Calculations with PBE+D3(BJ) in CP2K 2026.2 give the band gaps of the 10 crystals of space group I-4 collected in the table. The calculations use structures that had previously been relaxed with PBEsol. The mean atomic mass follows from the formula of each crystal and is not among the calculated results.

\begin{tabular}{lrr}
\hline
crystal & mean atomic mass (u) & band gap (eV) \\
\hline
Al4GaAs5 & 55.23 & 1.53 \\
BAsO4 & 24.95 & 4.45 \\
Cu4SiSnO8 & 37.78 & 0.00 \\
SnSiO4 & 35.13 & 3.43 \\
Ga4InAs5 & 76.83 & 0.17 \\
BPO4 & 17.63 & 7.41 \\
Si4SnC5 & 29.11 & 1.82 \\
Al4GaAs4P & 50.83 & 1.54 \\
BNO4 & 14.80 & 6.50 \\
Al2CuAgSe4 & 67.66 & 0.95 \\
\hline
\end{tabular}

Crystals with a higher mean atomic mass mostly have a smaller band gap. Not every pair fits, however. For Al4GaAs5 and Cu4SiSnO8 the mean atomic mass is 55.23 u and 37.78 u, and the band gap is 1.53 eV and 0.00 eV, so the higher mean atomic mass here goes with the larger band gap. No crystal in the table exceeds BPO4 in band gap, which reaches 7.41 eV there, and none falls below Cu4SiSnO8, at 0.00 eV.